This memo covers 15 crystals that contain indium. Their mean nearest-neighbour distance and formation energy come from optB86b-vdW calculations run in VASP 6.6.1 and are given in the table that follows. Unlike the other columns, the mean atomic mass needs no calculation, since the formula alone determines it.

```
crystal      structure  mean nearest-neighbour distance (Å)  formation energy (eV/atom)  mean atomic mass (u)
InSb              R-3m                               3.0503                      0.0123                118.29
InSn         NiAs type                               3.0897                      0.0791                116.76
GaInTe2          P-6m2                               2.7019                     -0.2880                109.94
InTl3S4           I422                               2.7783                     -0.2836                107.03
GaInTeSe         P-3m1                               2.6461                     -0.3456                 97.78
InAs       zinc blende                               2.6603                     -0.1822                 94.87
In4TeSeS2         P3m1                               2.6587                     -0.4675                 91.25
GaInSe2          P-6m2                               2.5629                     -0.5051                 85.62
In2Ni3Ag         P-6m2                               2.5913                     -0.0356                 85.60
In2Ni3Pd         P-6m2                               2.5527                     -0.0779                 85.36
InS          rock salt                               2.8217                     -0.5535                 73.44
GaInS2           P-6m2                               2.4476                     -0.6601                 62.17
Sc3In2N5        I4/mmm                               2.2419                     -1.2213                 43.45
Y2Sc5InN8         C222                               2.2548                     -1.7698                 39.34
Al7In           P4/mmm                               2.8702                      0.0765                 37.96
```

The formation energy spans a range from -1.7698 eV/atom for Y2Sc5InN8 up to 0.0791 eV/atom for InSn. In most rows, a larger mean nearest-neighbour distance is paired with a higher formation energy. Treat this as a tendency, not a rule. InS and In2Ni3Pd go against this tendency. The mean nearest-neighbour distance of InS (2.8217 Å) is larger than that of In2Ni3Pd (2.5527 Å), yet its formation energy (-0.5535 eV/atom) is lower than the formation energy of In2Ni3Pd (-0.0779 eV/atom). Take GaInS2 -0.6601 eV/atom, GaInSe2 -0.5051 eV/atom, GaInTe2 -0.2880 eV/atom. Here one element steps down its group each time, and the formation energy goes up every time.